Calculated density and mean nearest-neighbour distance of crystals of space group R3m

Collected here are the density and mean nearest-neighbour distance of 10 crystals of space group R3m, as obtained from SevenNet-0 calculations in SevenNet. No calculation is needed for the mean atomic mass, which is given by the formula.

| crystal | density (g/cm³) | mean nearest-neighbour distance (Å) | mean atomic mass (u) |
|---|---|---|---|
| Na2Li2SeO | 2.490 | 2.3160 | 25.8 |
| Si3Ge | 3.083 | 2.3763 | 39.2 |
| Mg2Cd3Te5 | 4.779 | 2.8334 | 102.4 |
| Cd5Te2Se2S | 5.289 | 2.6924 | 100.7 |
| ZnCuO2 | 5.544 | 1.9766 | 40.2 |
| SnSb7 | 6.287 | 2.9347 | 121.4 |
| ZnSnBi2 | 6.945 | 2.8355 | 150.5 |
| BaSrHf2O6 | 7.750 | 2.2540 | 67.8 |
| RuBiO3 | 8.624 | 2.0899 | 71.6 |
| TaNbCN | 11.075 | 2.1991 | 75.0 |

- On the whole, a higher mean atomic mass goes with a larger mean nearest-neighbour distance in this table.
- Against this trend, RuBiO3 has a higher mean atomic mass than Na2Li2SeO (71.6 u and 25.8 u), but a mean nearest-neighbour distance that is smaller, 2.0899 Å as opposed to 2.3160 Å.
- SnSb7 has the largest mean nearest-neighbour distance in the table, 2.9347 Å, and ZnCuO2 the smallest mean nearest-neighbour distance, 1.9766 Å.